**Computed density and band gap across crystals of space group P4_2/mnm**

Using the unnamed code with r2SCAN, we computed the density and band gap for a set of 7 crystals of space group P4_2/mnm, listed in the table that follows.

```
crystal,density (g/cm³),band gap (eV)
BeBr2,3.7,4.68
HfO2,9.3,4.53
SrO,3.8,2.67
SnO2,6.9,1.77
ZnO,5.5,1.21
SnSe2,5.5,0.00
Be,1.9,0.00
```

In this table, the band gap and the density show no clear relation to each other.